Calculated distance to the site's neighbours and change in volume per atom for point defects in crystals that contain hafnium

The table summarizes the distance to the site's neighbours and change in volume per atom computed for 6 point defects in crystals that contain hafnium, using the CHGNet 0.3.0 method as implemented in the chgnet package.

```
crystal     crystal structure                      defect  mean distance to neighbours (Å)  change in volume (%)
Zr2HfTiO8                C222                     12.5% N                            2.106                  1.19
HfTiNi2O6                  R3  Cr-doped, cell of 40 atoms                            2.061                  0.23
ZrHfGeSnO8                I-4  Al-doped, cell of 48 atoms                            1.852                 -1.51
HfNb3O8                  R-3m                     4.17% N                            2.253                  4.17
HfAlN2F                 P-6m2                      25% Zn                            2.182                  2.12
HfO2                   Pca2_1                     12.5% N                            2.199                  1.39
```

- In most cases, the change in volume per atom is larger where the distance to the site's neighbours is larger.
- An exception is provided by HfO2 with 12.5% N and HfAlN2F with 25% Zn: HfO2 with 12.5% N has the larger distance to the site's neighbours (2.199 Å against 2.182 Å), yet its change in volume per atom is smaller (1.39 % against 2.12 %).
- The largest distance to the site's neighbours is found for HfNb3O8 with 4.17% N (2.253 Å), the smallest for Al-doped ZrHfGeSnO8 (1.852 Å).